Below you'll find lattice parameter a and band gap for 12 crystals of space group I4/mcm that contain oxygen. These are calculated values. I used the unnamed code with PBEsol.

```
crystal	a (Å)	band gap (eV)
YAlO3	5.188	3.633
Ba3SiO5	7.221	3.450
BaZrO3	5.897	3.264
HfPbO3	5.755	2.092
SrTiO3	5.487	1.968
SrSnO3	5.661	1.881
SrTaNO2	5.585	0.824
LaTiO3	5.478	0.000
Ba3AlO5	7.126	0.000
SrRuO3	5.481	0.000
CaRuO3	5.463	0.000
Ba3GaO5	7.132	0.000
```

SrTiO3 and SrRuO3 have nearly the same lattice parameter a, 5.487 Å and 5.481 Å. Their band gaps differ clearly: 1.968 eV against 0.000 eV. I see no clear link between lattice parameter a and band gap in this table.